The table listed the minimum optical phonon frequency and lattice parameter c of 13 crystals of space group Cm, calculated with PBE in Quantum ESPRESSO.

| crystal | min. optical phonon at Γ (cm⁻¹) | c (Å) |
|---|---|---|
| AlGaInP3 | 80.85 | 5.65 |
| TaNbP2 | 131.15 | 6.69 |
| Mg2Cd2TeSe3 | 35.39 | 7.58 |
| Y2ScNbO7 | 90.67 | 5.50 |
| AlGaIn2N4 | 92.45 | 5.86 |
| MgZn4CdO6 | 86.39 | 5.36 |
| MgZn2CdO4 | 67.84 | 5.84 |
| Al4AsP3 | 91.62 | 6.81 |
| B4PN3 | 312.62 | 4.79 |
| Nb2AsP3 | 151.39 | 7.66 |
| Sc2TiSiO7 | 142.17 | 5.00 |
| AlBN2 | 123.86 | 5.00 |
| CsLiH4SO5 | 39.53 | 4.80 |

Of the crystals listed, B4PN3 had the highest minimum optical phonon frequency, 312.62 cm⁻¹, and Mg2Cd2TeSe3 had the lowest minimum optical phonon frequency, 35.39 cm⁻¹. The minimum optical phonon frequency of a crystal here gave no useful indication of its lattice parameter c.